Crystals of two elements compared by electronic permittivity, elastic constant C11, static permittivity and shear modulus

Using LDA in Quantum ESPRESSO, electronic permittivity, elastic constant C11, static permittivity and shear modulus were calculated for 12 crystals of two elements, and the table gives the results.

<table>
<tr><th>crystal</th><th>structure</th><th>electronic relative permittivity</th><th>C11 (GPa)</th><th>static relative permittivity</th><th>shear modulus (GPa)</th></tr>
<tr><td>LiBr</td><td>rock salt</td><td>3.7</td><td>62.64</td><td>11.43</td><td>22.02</td></tr>
<tr><td>KCl</td><td>CsCl type</td><td>2.8</td><td>64.04</td><td>6.86</td><td>16.46</td></tr>
<tr><td>LiCl</td><td>rock salt</td><td>3.2</td><td>76.77</td><td>10.32</td><td>27.61</td></tr>
<tr><td>AgCl</td><td>rock salt</td><td>5.9</td><td>99.27</td><td>11.46</td><td>8.84</td></tr>
<tr><td>BeSe</td><td>zinc blende</td><td>6.1</td><td>138.19</td><td>7.66</td><td>56.52</td></tr>
<tr><td>LiF</td><td>rock salt</td><td>2.1</td><td>159.75</td><td>8.03</td><td>62.33</td></tr>
<tr><td>MgS</td><td>rock salt</td><td>5.6</td><td>164.11</td><td>14.34</td><td>58.37</td></tr>
<tr><td>CaF2</td><td>fluorite</td><td>2.4</td><td>186.21</td><td>7.21</td><td>47.51</td></tr>
<tr><td>CaO</td><td>rock salt</td><td>3.9</td><td>260.95</td><td>14.74</td><td>86.95</td></tr>
<tr><td>AlN</td><td>zinc blende</td><td>4.5</td><td>300.47</td><td>8.23</td><td>123.77</td></tr>
<tr><td>BP</td><td>zinc blende</td><td>9.2</td><td>357.30</td><td>9.35</td><td>168.32</td></tr>
<tr><td>SiO2</td><td>rutile</td><td>3.4</td><td>450.54</td><td>10.44</td><td>220.50</td></tr>
</table>

At the top of the range, SiO2 reaches an elastic constant C11 of 450.54 GPa. At the bottom stands LiBr with 62.64 GPa. As a rule, a higher shear modulus goes with a higher elastic constant C11 in this table. Compare LiBr with AgCl: LiBr has the higher shear modulus, 22.02 GPa against 8.84 GPa, and still its elastic constant C11 (62.64 GPa) is lower than that of AgCl (99.27 GPa).